Calculated mean nearest-neighbour distance, elastic constant C12 and elastic constant C13 for crystals of two elements

The table below lists the mean nearest-neighbour distance, elastic constant C12 and elastic constant C13 of 8 crystals of two elements, all calculated with PBE+D3(BJ) in CP2K 2026.2.

| crystal | mean nearest-neighbour distance (Å) | C12 (GPa) | C13 (GPa) |
|---|---|---|---|
| LiCl (wurtzite) | 2.345 | 23 | 21.19 |
| Ba3Si2 (P4_32_12) | 2.999 | 20 | 24.61 |
| Sn3N4 (P6_3/m) | 2.045 | 110 | 57.57 |
| SiGe9 (I-4m2) | 2.458 | 13 | 38.89 |
| ZnO (wurtzite) | 1.991 | 115 | 94.14 |
| Sb2Se3 (R-3m) | 2.851 | 25 | 25.97 |
| AlP (wurtzite) | 2.356 | 60 | 43.11 |
| Tl2Te5 (I4/m) | 2.948 | 9 | 10.29 |

The mean nearest-neighbour distance ranges from 1.991 Å for ZnO up to 2.999 Å for Ba3Si2. On the whole, elastic constant C12 and mean nearest-neighbour distance move in opposite directions here. Where the elastic constant C12 is higher, the mean nearest-neighbour distance is usually smaller. For Ba3Si2 and SiGe9, the elastic constant C12 is 20 GPa and 13 GPa, and the mean nearest-neighbour distance is 2.999 Å and 2.458 Å. Here the crystal with the higher elastic constant C12 has the larger mean nearest-neighbour distance, against the tendency.